Computed mean nearest-neighbour distance and formation energy of crystals that contain indium

Below you will find mean nearest-neighbour distance and formation energy of 13 crystals that contain indium. The numbers come from PBE+D3 calculations run in SIESTA. Unlike the other columns, mean atomic mass follows from the chemical formula alone.

```
crystal            mean nearest-neighbour distance (Å)  formation energy (eV/atom)  mean atomic mass (u)
InAgI4 (P2/m)                                     2.97                       -0.75                 121.7
AlGaIn2Sb4 (Cm)                                   2.73                       -0.13                 101.7
Ga3InSb4 (Amm2)                                   2.71                       -0.14                 101.4
Ga3InSb3As (Amm2)                                 2.65                       -0.15                  95.5
In4SbAsP2 (Cm)                                    2.63                       -0.19                  89.7
GaInSe2 (R3m)                                     2.60                       -0.58                  85.6
Ga5InSb3As3 (Cm)                                  2.56                       -0.21                  87.8
Al2GaInSbAs5 (Cm)                                 2.53                       -0.22                  73.5
AlGaIn2As4 (Cm)                                   2.52                       -0.32                  78.3
Al3InAs4 (P-43m)                                  2.51                       -0.44                  61.9
AlGaIn2P4 (Cm)                                    2.43                       -0.36                  56.3
Ga3InAsP3 (Amm2)                                  2.42                       -0.36                  61.5
AlGa2InP4 (P3m1)                                  2.41                       -0.41                  50.6
```

Of all the crystals listed, InAgI4 has the largest mean nearest-neighbour distance (2.97 Å) and AlGa2InP4 the smallest (2.41 Å). In most cases a larger mean nearest-neighbour distance goes along with a higher mean atomic mass. GaInSe2 and Ga5InSb3As3 are a case where it does not hold. GaInSe2 has 2.60 Å for mean nearest-neighbour distance and Ga5InSb3As3 has 2.56 Å, yet the mean atomic mass of GaInSe2 is lower, at 85.6 u against 87.8 u.